# Crystals of space group P-3m1: minimum direct gaps

For this exercise, 10 crystals of space group P-3m1 were calculated with HSE06 in the unnamed code, and the table gives their minimum direct gaps. Before these calculations, the structures were relaxed with a different method, PBEsol. The mean atomic mass in the table is simply derived from the formula of each crystal.

```
crystal   minimum direct gap (eV)  mean atomic mass (u)
Sc2GaN3                      3.21                  33.6
ZrSiO4                       5.33                  30.6
Mg2ZnO3                      5.06                  27.0
Sr3P2                        1.81                  65.0
SnSiO4                       3.65                  35.1
Y2O3                         6.19                  45.2
In2AuCl3                     1.99                  88.8
ScInN2                       2.09                  46.9
GaInN2                       1.83                  53.1
Y2Se3                        2.32                  82.9
```

The largest minimum direct gap in the table is that of Y2O3, at 6.19 eV. At the other end stands Sr3P2, with 1.81 eV. Crystals with a larger minimum direct gap mostly have a lower mean atomic mass.

Not every pair follows this. Although Y2O3 has a larger minimum direct gap than Sc2GaN3 (6.19 eV against 3.21 eV), its mean atomic mass is higher (45.2 u against 33.6 u). A mean minimum direct gap of 5.06 eV is found for the 4 crystals that contain oxygen, and one of 2.21 eV for the rest.